Calculations with PBEsol in VASP provided the longitudinal speed of sound and shear modulus of the 12 crystals of space group R-3m collected in the following table.

| crystal | longitudinal speed of sound (km/s) | shear modulus (GPa) |
|---|---|---|
| Ti2TaB6 | 9.3 | 260.4 |
| TaNb2B6 | 8.3 | 223.7 |
| TaMo2B6 | 7.8 | 179.2 |
| MgAl3Si8 | 7.3 | 47.0 |
| NiRuSi4 | 6.4 | 40.7 |
| AlInCu2O4 | 6.1 | 48.6 |
| KLuF4 | 4.4 | 32.3 |
| Sn2TeS | 3.9 | 30.8 |
| YHg | 3.2 | 23.6 |
| K3Cu3Sb2 | 3.0 | 11.3 |
| Bi4Te2Se | 2.9 | 22.9 |
| Cs2Cd2I3Br3 | 2.9 | 11.7 |

The 3 crystals that contain boron have a mean longitudinal speed of sound of 8.5 km/s, while the remaining crystals have a mean of 4.5 km/s. The longitudinal speed of sound and the shear modulus vary largely in the same direction: a higher longitudinal speed of sound usually coincides with a higher shear modulus. K3Cu3Sb2 and Bi4Te2Se do not follow the tendency. The longitudinal speed of sound is 3.0 km/s for K3Cu3Sb2 and 2.9 km/s for Bi4Te2Se, so higher for K3Cu3Sb2, while the shear modulus of K3Cu3Sb2 (11.3 GPa) is lower than that of Bi4Te2Se (22.9 GPa).